# Crystals of three elements and their calculated minimum optical phonon frequency and longitudinal speed of sound

We have now completed optB88-vdW calculations in CP2K 2026.2 for 10 crystals of three elements, and the table below gives the resulting minimum optical phonon frequency and longitudinal speed of sound for each of them.

\begin{tabular}{lrrr}
\hline
crystal & structure & min. optical phonon at Γ (cm⁻¹) & longitudinal speed of sound (km/s) \\
\hline
Cd4Te3S & Pm-3m & -79.4 & 3.58 \\
LiTaSe2 & P6\_3/mmc & 40.2 & 4.23 \\
Sc2AgAu & Heusler & 61.2 & 4.17 \\
Al2SbAs & R3m & 62.1 & 5.13 \\
SrCa2As2 & P-3m1 & 95.9 & 4.47 \\
Pt2NCl & P-4m2 & 99.7 & 3.87 \\
HfSiGe & Fdd2 & 103.3 & 5.07 \\
Hf2CN4 & P-3m1 & 115.2 & 5.16 \\
Ti3AuC & Pm-3m & 121.4 & 6.25 \\
TaVMo & P3m1 & 155.7 & 5.05 \\
\hline
\end{tabular}

The table suggests that a higher minimum optical phonon frequency goes, more often than not, with a higher longitudinal speed of sound. The comparison between Pt2NCl and LiTaSe2 runs the other way. Although the minimum optical phonon frequency of Pt2NCl is higher, at 99.7 cm⁻¹ against 40.2 cm⁻¹, its longitudinal speed of sound is lower, at 3.87 km/s against 4.23 km/s. Likewise, TaVMo does not follow the pattern when set beside Al2SbAs. Its minimum optical phonon frequency is higher (155.7 cm⁻¹ compared with 62.1 cm⁻¹), while its longitudinal speed of sound is lower (5.05 km/s compared with 5.13 km/s). The highest longitudinal speed of sound in the table belongs to Ti3AuC (6.25 km/s), and the lowest to Cd4Te3S (3.58 km/s).

Negative entries in this table of phonon frequencies should be read as imaginary frequencies. Their presence shows that the structure cannot remain stable in this form.